### Table of volume per atom and formation energy for crystals of space group C2

Below are the volume per atom and formation energy of 19 crystals of space group C2. They were calculated with PBEsol. The program was CP2K. The formula of each crystal gives its mean atomic mass. No calculation is involved in that value.

```
crystal        volume per atom (Å³)  formation energy (eV/atom)  mean atomic mass (u)
In2Ag2TeSe3                   29.34                       −0.32                 101.2
LaYNb2O8                      12.94                       −3.20                  45.1
SiGeSe2S2                     24.60                       −0.39                  53.8
B3BiO6                        11.98                       −2.10                  33.7
Si3Ge5Sn2                     24.69                        0.05                  68.5
Al2Ag2SeS3                    21.74                       −0.72                  55.6
Li2TaNbO6                     11.96                       −2.68                  38.4
AlGa3In6P10                   23.52                       −0.29                  61.7
Na2TaNbO6                     13.64                       −2.61                  41.6
Ag3Au2Pt                      16.45                       −0.02                 152.1
TaNbAg2O6                     15.87                       −1.96                  58.6
ZnAg2SiSe2S2                  22.02                       −0.39                  66.4
Ga2In3Sb5                     33.03                       −0.10                 109.3
K2TaNbO6                      15.73                       −2.61                  44.8
ZrHfSe2S2                     29.88                       −1.09                  82.0
LaY3Ta2Nb2O16                 12.47                       −3.30                  50.4
SnSiO4                        17.69                       −1.92                  35.1
Ta3NbP4                       15.57                       −1.05                  95.0
TiGe2O6                       14.91                       −2.03                  32.1
```

As a rule, a larger volume per atom goes with a higher formation energy in this table. ZrHfSe2S2 and Ag3Au2Pt go against this tendency. The volume per atom of ZrHfSe2S2 is larger, at 29.88 Å³ against 16.45 Å³. Yet its formation energy is lower, at −1.09 eV/atom against −0.02 eV/atom. The mean volume per atom is 28.63 Å³ for the 3 crystals that contain indium. It is 17.63 Å³ for all other crystals. No crystal in the table has a volume per atom above that of Ga2In3Sb5, which is 33.03 Å³. None has a volume per atom below that of Li2TaNbO6, which is 11.96 Å³. Take Li2TaNbO6 11.96 Å³, Na2TaNbO6 13.64 Å³, K2TaNbO6 15.73 Å³. These crystals differ in one element only, which moves down its group. The volume per atom rises every time.